Effective hole mass and elastic constant C12 of crystals of three elements

The table below lists the effective hole mass and elastic constant C12 of 11 crystals of three elements, calculated with AM05 in SIESTA.

\begin{tabular}{lrr}
\hline
crystal & hole mass (mₑ) & C12 (GPa) \\
\hline
ZnSiN2 (P3m1) & 0.7 & 126 \\
GaBN2 (P-4m2) & 0.6 & 53 \\
YGaN2 (P-4m2) & 1.4 & 66 \\
CaIn2Te4 (I-4) & 1.1 & 19 \\
Li2SiN2 (I4/mmm) & 1.4 & 23 \\
MgZnSe2 (P6\_3mc) & 0.4 & 39 \\
Na2Cd3Te4 (P-43m) & 0.3 & 25 \\
ZnCd3Se4 (P-43m) & 0.2 & 52 \\
MgCdO2 (P3m1) & 0.6 & 83 \\
MgZnO2 (P3m1) & 0.9 & 118 \\
Be2TeS (P-4m2) & 0.3 & 25 \\
\hline
\end{tabular}

At one end of the elastic constant C12 range stands ZnSiN2 with 126 GPa. At the other end stands CaIn2Te4 with 19 GPa. No clear trend connects the elastic constant C12 with the effective hole mass for these crystals. The 3 crystals that contain tellurium have a mean elastic constant C12 of 23 GPa. The others have a mean of 70 GPa.